### Calculated Fermi velocity and density of states near the Fermi level of crystals with the bcc structure

Calculated Fermi velocity and density of states near the Fermi level (method MS2, code GPAW) are tabulated for 9 crystals with the bcc structure.

```
crystal,mean Fermi velocity (×10⁵ m/s),DOS within 0.2 eV of the Fermi level (states/eV per atom)
Ti,2.96,2.286
Ru,3.93,1.806
V,3.92,1.774
Ta,6.17,1.293
Co,5.08,0.885
Pt,7.52,0.884
Fe,4.69,0.827
Bi,14.23,0.628
Li,8.76,0.459
```

Of all entries, the density of states near the Fermi level is highest for Ti, at 2.286 states/eV per atom, and lowest for Li, at 0.459 states/eV per atom. Across the table, the density of states near the Fermi level largely falls as the Fermi velocity rises. Ta has a higher Fermi velocity than Fe, 6.17 ×10⁵ m/s against 4.69 ×10⁵ m/s, but a higher density of states near the Fermi level, 1.293 states/eV per atom against 0.827 states/eV per atom. This runs against the trend.